### Table of density and volume per atom for crystals that contain oxygen

SevenNet 0.13.0 calculations with SevenNet-l3i5 gave the density and volume per atom of the 13 crystals that contain oxygen in the table. Unlike the other columns, the mean atomic mass is fixed by the formula alone.

```
crystal	structure	mean atomic mass (u)	density (g/cm³)	volume per atom (Å³)
SeO2	P4_12_12	36.99	3.8	16.157
Li2V3MnO8	R3m	24.97	3.8	10.875
YVO4	I4_1/amd	33.97	4.1	13.853
Sc2Ge2O7	C2/m	31.56	4.1	12.862
Ti3SiO4	Imm2	29.46	4.6	10.616
YTiAl2O6	P4/mmm	28.67	4.9	9.795
CaHfAl2O6	Imm2	36.85	6.0	10.139
GeSeO	P2_13	55.87	6.1	15.104
AlIn3O6	R32	46.74	6.5	12.034
ZrNbSnPbO6	Imm2	60.60	6.9	14.628
ZrNb2Pb3O9	Pmm2	69.51	8.0	14.397
ZrHfO4	I4_1/a	55.62	8.0	11.516
Hf3SnO8	Amm2	65.18	9.4	11.520
```

- Sorting by density roughly sorts by mean atomic mass as well, with higher mean atomic masses mostly among crystals of higher density.
- The tendency fails for YTiAl2O6 compared with SeO2. Its density is higher (4.9 g/cm³ against 3.8 g/cm³), but its mean atomic mass is lower (28.67 u against 36.99 u).
- More volume per atom makes SeO2 less dense than YTiAl2O6 even though its atoms are heavier. The volumes per atom are 16.157 Å³ and 9.795 Å³.
- With almost equal densities, 6.0 g/cm³ for CaHfAl2O6 and 6.1 g/cm³ for GeSeO, the two crystals still differ clearly in mean atomic mass: 36.85 u against 55.87 u.